### A table of density of states near the Fermi level and maximum atomic spin moment for crystals that contain tellurium

For 10 crystals that contain tellurium we calculated the density of states near the Fermi level and maximum atomic spin moment with r2SCAN, using VASP 6.6.1, and the results are collected in the table below. Each structure was first relaxed with PBE+D3(BJ), and these calculations started from the result. The column of mean atomic masses is derived from the formulas, not from the calculations.

```
crystal	DOS within 0.2 eV of the Fermi level (states/eV per atom)	mean atomic mass (u)	max. spin moment of an atom (μB)
Fe4Te3S (Amm2)	0.592	79.8	2.602
Fe4Te3S (P4mm)	0.666	79.8	2.574
VInTe4 (P-6m2)	0.607	112.7	1.884
ZrHfVTe6 (Cm)	0.364	120.7	1.822
ZrVTe2Se2 (Pm)	0.370	92.6	1.657
TiPTe3 (R-3)	0.350	92.3	0.965
VReTeSe3 (P3m1)	0.475	100.3	0.955
ReWTeSe3 (P3m1)	0.340	122.4	0.911
Re2TeSe3 (P3m1)	0.631	122.8	0.895
TiPtTe4 (P2/m)	0.452	125.6	0.250
```

Across the table, the maximum atomic spin moment ranges from 0.250 μB for TiPtTe4 to 2.602 μB for Fe4Te3S (Amm2). There is a general tendency for the maximum atomic spin moment to be smaller where the mean atomic mass is higher. A counterexample is VInTe4, whose mean atomic mass (112.7 u) is higher than that of TiPTe3 (92.3 u) but whose maximum atomic spin moment (1.884 μB) is larger than the value for TiPTe3 (0.965 μB). Averaged over the 3 crystals that contain rhenium, the maximum atomic spin moment is 0.920 μB, whereas the remaining crystals average 1.679 μB.